For 9 crystals of four elements, we calculated the density and volume per atom with PBE, using VASP, and the results are collected in the table below. Unlike the other columns, the mean atomic mass comes from the formula rather than from the calculations.

| crystal | density (g/cm³) | mean atomic mass (u) | volume per atom (Å³) |
|---|---|---|---|
| LiScBH4 (F-43m) | 1.417 | 9.5 | 11.17 |
| CaAlBrCl3 (P4/mmm) | 1.820 | 42.2 | 38.52 |
| ZrAl3B3N (Cmmm) | 2.570 | 27.3 | 17.66 |
| ZnBe2SO3 (P1) | 2.786 | 23.4 | 13.92 |
| Y2SiClF (P3m1) | 3.187 | 52.1 | 27.13 |
| Na4MgCo2O6 (P1) | 3.195 | 25.4 | 13.20 |
| HfGa2SeS2 (P-6m2) | 4.575 | 76.8 | 27.89 |
| RbAg2SnSe4 (I-42m) | 5.206 | 92.0 | 29.34 |
| La2AlCo2C (Immm) | 6.273 | 72.4 | 19.18 |

As a rule, though not without exceptions, a higher mean atomic mass goes along with a larger volume per atom in this set. An exception is HfGa2SeS2: its mean atomic mass is higher than that of CaAlBrCl3 (76.8 u against 42.2 u), yet its volume per atom is smaller (27.89 Å³ against 38.52 Å³).

The densities here are likely slightly too low, since PBE usually gives volumes slightly larger than measured.